The table lists the band gap and elastic constant C44 of 7 crystals of space group Fm-3m, as calculated with PBE in Quantum ESPRESSO.

| crystal | band gap (eV) | C44 (GPa) |
|---|---|---|
| Na2NbSbO6 | 2.523 | 78.56 |
| Li3As | 1.158 | 55.91 |
| Ba2CaMoO6 | 2.108 | 50.91 |
| Cs2NaCrF6 | 2.150 | 22.84 |
| Sr3In | 0.000 | 14.05 |
| Na2NiF6 | 1.597 | 13.28 |
| Ag2SiF6 | 2.400 | 6.71 |

For Na2NbSbO6 an elastic constant C44 of 78.56 GPa was obtained, the highest in the set, and for Ag2SiF6 one of 6.71 GPa, the lowest. Across these crystals, the band gap gives no clear indication of the elastic constant C44. Among the crystals, 3 contain fluorine. Their mean elastic constant C44 is 14.28 GPa, against 49.86 GPa for the remainder.